**Crystals of space group R-3m compared by maximum zone-centre phonon frequency without LO shift, Debye temperature and elastic constant C11**

Here are 8 crystals of space group R-3m with their maximum zone-centre phonon frequency without LO shift, Debye temperature and elastic constant C11. The values come from PET-MAD-S 1.6 calculations run in UPET.

| crystal | max. phonon at Γ, no LO shift (cm⁻¹) | elastic Debye temperature (K) | C11 (GPa) |
|---|---|---|---|
| Lu2Y | 109 | 151.9 | 65.73 |
| CsRbH2 | 717 | 189.3 | 22.47 |
| NaAgCl2 | 185 | 207.2 | 50.85 |
| MgSn2As2 | 202 | 246.8 | 91.05 |
| PtSn3S8 | 329 | 284.8 | 84.93 |
| Ta8C5 | 680 | 414.8 | 418.39 |
| Ta6NbC7 | 618 | 474.0 | 425.23 |
| Sc4InN5 | 668 | 761.0 | 409.60 |

As a rule, a higher Debye temperature goes along with a higher elastic constant C11 in this table, though it doesn't hold for every pair. It doesn't hold for CsRbH2 and Lu2Y. With 189.3 K against 151.9 K, CsRbH2 has the higher Debye temperature of the two, yet its elastic constant C11 (22.47 GPa) is lower than that of Lu2Y (65.73 GPa). Of all the crystals listed, Sc4InN5 has the highest Debye temperature and Lu2Y the lowest Debye temperature: 761.0 K and 151.9 K, respectively.